Crystals that contain beryllium compared by effective hole mass, elastic constant C44 and elastic constant C33

Using VASP with PBE, effective hole mass, elastic constant C44 and elastic constant C33 were calculated for 11 crystals that contain beryllium. The table gives the results.

```
crystal     structure  hole mass (mₑ)  C44 (GPa)  C33 (GPa)
Zn2BeHgS4        P3m1           0.575         26     149.92
LiBeSb       P6_3/mmc           0.319         11      34.19
Zn2Be2SeS3       P3m1           0.412         33     165.83
ZnBe3Te3S         R3m           0.312         34     120.93
MgBe3O4          P3m1           1.701         50     397.26
BeCdSi2P4         I-4           0.310         66     133.33
BeHgS2            R3m           0.343         29     158.34
ZnBeS2           P3m1           0.563         37     179.29
Be3HgTe2S2        R3m           0.325         29     133.03
BeSiAs2         I-42d           0.218         70     135.43
ZnBe3Se3S         R3m           0.401         41     150.62
```

Sorting by effective hole mass puts the crystals roughly, but not strictly, in order of rising elastic constant C33. Compare LiBeSb with BeSiAs2. The effective hole mass of LiBeSb is 0.319 mₑ, that of BeSiAs2 0.218 mₑ, and yet the elastic constant C33 of LiBeSb (34.19 GPa) is lower than that of BeSiAs2 (135.43 GPa). The effective hole mass ranges from 0.218 mₑ for BeSiAs2 to 1.701 mₑ for MgBe3O4.